### Numerical results for crystals that contain gallium: band gap, volume per atom and density

Listed below are 8 crystals that contain gallium with their band gap, volume per atom and density, calculated in VASP at the r2SCAN level.

| crystal | structure | band gap (eV) | volume per atom (Å³) | density (g/cm³) |
|---|---|---|---|---|
| GaAlN2 | P-6m2 | 2.4 | 10.5 | 4.952 |
| Ga6As3P2N | P3m1 | 0.0 | 20.0 | 4.984 |
| Ga3SbS4 | I4/mmm | 0.0 | 19.7 | 4.826 |
| Ga2Au2C3 | R3m | 0.0 | 14.2 | 9.487 |
| Ga4Sb3As | Pmm2 | 0.2 | 27.2 | 5.481 |
| Ga2Cu2Te3S | C2 | 0.8 | 24.9 | 5.677 |
| Ga4Sb3P | P-4m2 | 0.4 | 26.6 | 5.277 |
| GaAgSn | R3m | 0.0 | 21.3 | 7.715 |

Within this table, knowing the density of a crystal does not indicate its band gap. For GaAlN2 and Ga6As3P2N, the density nearly coincides (4.952 g/cm³, 4.984 g/cm³), while the band gap separates them (2.4 eV, 0.0 eV).